Calculated values of the maximum shift of a host atom and outward shift of the neighbours are reported here for 12 germanium vacancies. All calculations used Tersoff as implemented in LAMMPS.

| crystal | crystal structure | defect | max. shift of a host atom (Å) | mean outward shift of neighbours (Å) |
|---|---|---|---|---|
| Si5Ge3 | Amm2 | Ge vacancy (site 2 of 2), cell of 31 atoms | 2.564 | -0.66 |
| SiGe3 | R-3m | Ge vacancy (site 2 of 3), +1% biaxial strain in the (0001) plane, cell of 31 atoms | 0.163 | 0.13 |
| Si3Ge | R3m | Ge vacancy, +1.5% biaxial strain in the (0001) plane, cell of 27 atoms | 0.242 | 0.24 |
| SiGe11 | P3m1 | Ge vacancy (site 5 of 11), cell of 47 atoms | 0.160 | 0.10 |
| Si3Ge2 | R3m | Ge vacancy (site 1 of 4), cell of 39 atoms | 0.183 | 0.14 |
| SiGe9 | R3m | Ge vacancy (site 4 of 9), cell of 29 atoms | 0.200 | 0.14 |
| Si7Ge | Pm | Ge vacancy, cell of 31 atoms | 0.221 | 0.19 |
| Si7Ge3 | C2 | Ge vacancy (site 2 of 2), cell of 39 atoms | 0.209 | 0.19 |
| Si2Ge | C2/m | Ge vacancy, −3% biaxial strain in the (001) plane, cell of 35 atoms | 0.576 | -0.43 |
| Si6Ge | R3m | Ge vacancy (site 1 of 2), cell of 41 atoms | 0.627 | -0.15 |
| SiGe7 | R3m | Ge vacancy (site 2 of 7), cell of 31 atoms | 0.109 | 0.09 |
| SiGe | R3m | Ge vacancy (next to 4 Si), cell of 31 atoms | 0.226 | 0.15 |

The largest outward shift of the neighbours in the table belongs to the Ge vacancy in Si3Ge (0.24 Å). The smallest belongs to the Ge vacancy in Si5Ge3 (-0.66 Å). No clear relation between outward shift of the neighbours and maximum shift of a host atom is evident in this table.